Crystals of space group F222: formation energy and density of states near the Fermi level

This file holds formation energy and density of states near the Fermi level for 8 crystals of space group F222. The values come from r2SCAN calculations run in VASP. Unlike the other values, the mean atomic mass does not come from the calculations. It is fixed by the formula.

```
crystal   formation energy (eV/atom)  DOS within 0.2 eV of the Fermi level (states/eV per atom)  mean atomic mass (u)
GeSn                            0.29                                                        0.4                  95.7
Si3GePb2                        0.50                                                        0.4                  95.2
TiTaGe4                        −0.28                                                        0.3                  86.6
TiNbGe4                        −0.35                                                        0.3                  71.9
Si3GeSn2                        0.44                                                        0.4                  65.7
TiVGe4                         −0.24                                                        0.4                  64.9
TiTaSi4                        −0.49                                                        0.2                  56.9
TiSiGe                         −0.43                                                        0.3                  49.5
```

The highest formation energy belongs to Si3GePb2 (0.50 eV/atom). The lowest formation energy belongs to TiTaSi4 (−0.49 eV/atom). As a rule of thumb, a higher formation energy comes with a higher density of states near the Fermi level in this table. Some crystals do not follow it.